### Calculated substitution energy and change in volume per atom for iron-doped crystals

We take 15 iron-doped crystals and compare their substitution energy and change in volume per atom, calculated with PBEsol using the unnamed code.

```
crystal  crystal structure                      defect  substitution energy (eV)  change in volume (%)
ZnO            zinc blende  Fe-doped, cell of 32 atoms                     1.337                   0.4
TiCo3           Cu3Au type  Fe-doped, cell of 32 atoms                     0.237                   0.2
CoRh               WC type  Fe-doped, cell of 36 atoms                    -0.064                   0.2
Ti3Ni13              P-6m2  Fe-doped, cell of 48 atoms                     0.694                   0.2
NbCuPd6             P4/mmm  Fe-doped, cell of 32 atoms                     0.042                   0.2
CrRh3           Cu3Au type  Fe-doped, cell of 32 atoms                     0.225                  -0.1
MnCo2Sn            Heusler  Fe-doped, cell of 32 atoms                     0.439                  -0.1
MnPt                P4/mmm  Fe-doped, cell of 32 atoms                     0.311                  -0.2
Cd3Pd           Cu3Au type  Fe-doped, cell of 32 atoms                     1.980                  -0.3
MnPd             CsCl type  Fe-doped, cell of 32 atoms                     0.474                  -0.3
Cr23C6               Fm-3m  Fe-doped, cell of 29 atoms                    -0.650                  -0.4
Ta2Si               I4/mcm  Fe-doped, cell of 24 atoms                     0.621                  -0.4
Ru                     hcp  Fe-doped, cell of 36 atoms                     0.225                  -0.6
WSi2                I4/mmm  Fe-doped, cell of 27 atoms                     1.016                  -1.1
Sb                    R-3m  Fe-doped, cell of 32 atoms                     1.704                  -3.6
```

Looking at change in volume per atom, the range runs from -3.6 % for Fe-doped Sb up to 0.4 % for Fe-doped ZnO. There is no clear pattern between substitution energy and change in volume per atom across these crystals.